### Computed ionisation energy, minimum direct gap and electron affinity for films that contain scandium

I calculated the ionisation energy, minimum direct gap and electron affinity of 6 films that contain scandium with PBEsol, running CP2K, and set out the values in the table below. The atomic positions and cell shapes are those obtained by an earlier relaxation with r2SCAN.

```
crystal         crystal structure    film  ionisation energy (eV)  minimum direct gap (eV)  electron affinity (eV)
ScGaN2(11-20)                P3m1   5.0 Å                   4.414                     1.58                    2.91
ScNbO4(001)                  P2/c   5.1 Å                   6.934                     2.78                    4.16
Sc4InN5(010)                 Immm   4.5 Å                   3.971                     1.00                    3.00
ScTaO4(010)                   P-1  15.3 Å                   3.698                     2.75                    0.95
Sc2HfGeO7(010)                 Cm  13.2 Å                   6.627                     3.87                    2.76
YScN2(010)                   C2/m   9.9 Å                   3.202                     0.70                    2.61
```

A larger minimum direct gap goes, in most cases, with a higher ionisation energy. Consider ScTaO4(010) and ScGaN2(11-20). The minimum direct gap is 2.75 eV for ScTaO4(010) and 1.58 eV for ScGaN2(11-20), so ScTaO4(010) has the larger minimum direct gap. Its ionisation energy, however, is lower: 3.698 eV, as against 4.414 eV.